Listed below are 16 point defects in crystals that contain calcium, each with its outward shift of the neighbours and maximum gap near the Fermi level, all calculated with r2SCAN as implemented in VASP 6.6.1.

| crystal | crystal structure | defect | mean outward shift of neighbours (Å) | max. gap near the Fermi level (eV) |
|---|---|---|---|---|
| CaMg2As2 | P-3m1 | Ca-on-Mg antisite, cell of 30 atoms | 0.120 | 1.7 |
| CaSiO3 | P-1 | O vacancy (site 4 of 9), cell of 29 atoms | -0.136 | 3.7 |
| CaH2 | Pnma | Ca vacancy, cell of 23 atoms | 0.422 | 2.8 |
| CaF2 | fluorite | F vacancy, cell of 23 atoms | 0.013 | 5.7 |
| BaCaTi2O6 | Amm2 | Ti vacancy, cell of 29 atoms | -0.131 | 2.0 |
| Ca3PI3 | I4_132 | P vacancy, cell of 27 atoms | 0.097 | 1.3 |
| CaCl2 | Pnnm | Ca vacancy, cell of 23 atoms | 0.331 | 4.5 |
| CaZn2P2 | P-3m1 | Zn vacancy, cell of 29 atoms | 0.023 | 1.1 |
| CaMg3H8 | Immm | Mg vacancy (site 2 of 2), cell of 23 atoms | -0.122 | 2.3 |
| Ca2Mg4Bi3As | P3m1 | Mg-on-Ca antisite (6-fold site), cell of 30 atoms | -0.088 | 0.8 |
| CaLiP | P-62m | P vacancy (next to 3 Ca and 6 Li), cell of 26 atoms | 0.048 | 0.6 |
| Ca6PtO8 | Fm-3m | O vacancy (6-fold site), cell of 29 atoms | 0.039 | 1.7 |
| CaZnF4 | I4_1/a | Zn vacancy, cell of 23 atoms | 0.447 | 6.5 |
| CaTeO4 | I4_1/a | O vacancy, cell of 23 atoms | -0.205 | 2.8 |
| Ba2CaWO6 | I4/m | Ba vacancy, cell of 29 atoms | 0.101 | 2.8 |
| K2CaC2O6 | R-3m | O vacancy, cell of 32 atoms | -0.296 | 3.6 |

The Zn vacancy in CaZnF4 stands at the upper end of the range, with an outward shift of the neighbours of 0.447 Å, and the O vacancy in K2CaC2O6 at the lower end, with -0.296 Å. Within this set of crystals, the maximum gap near the Fermi level does not appear to depend on the outward shift of the neighbours in any systematic way. Separating out the 6 crystals that contain oxygen gives a mean outward shift of the neighbours of -0.105 Å for this group and 0.129 Å for the others.